### Outward shift of the neighbours, defect formation energy, maximum shift of a host atom and density of states near the Fermi level of palladium vacancies

For 8 palladium vacancies, the table gives the outward shift of the neighbours, defect formation energy, maximum shift of a host atom and density of states near the Fermi level. These are calculated values, obtained with PBEsol in the unnamed plane-wave code.

| crystal | crystal structure | defect | mean outward shift of neighbours (Å) | defect formation energy (eV) | max. shift of a host atom (Å) | DOS within 0.4 eV of the Fermi level (states/eV per atom) |
|---|---|---|---|---|---|---|
| LaPd5 | P6/mmm | Pd vacancy (8-fold site), cell of 35 atoms | -0.10 | 0.862 | 0.2 | 0.717 |
| PdSi | Pnma | Pd vacancy, cell of 31 atoms | -0.09 | 0.941 | 0.2 | 0.267 |
| FeNi4Pd2Pt | P4mm | Pd vacancy, cell of 31 atoms | -0.06 | 1.467 | 0.1 | 1.240 |
| Cu4Pd | I4/m | Pd vacancy, cell of 29 atoms | -0.06 | 1.611 | 0.1 | 0.325 |
| MnPd2 | Pnma | Pd vacancy (site 1 of 2), cell of 23 atoms | -0.04 | 1.620 | 0.1 | 0.520 |
| FePd3 | Cu3Au type | Pd vacancy, cell of 31 atoms | -0.05 | 1.692 | 0.1 | 0.959 |
| LaYZn5Pd5 | P3m1 | Pd vacancy (next to 6 Pd and 2 Zn), cell of 35 atoms | -0.13 | 1.816 | 0.2 | 0.436 |
| TiPd5Si | P4/mmm | Pd vacancy (11-fold site), cell of 27 atoms | -0.04 | 2.295 | 0.1 | 0.552 |

If we compare two crystals, the one with the larger maximum shift of a host atom will in most cases have the smaller outward shift of the neighbours. All defects here are neutral. Their energies are given for atoms exchanged with the pure elements.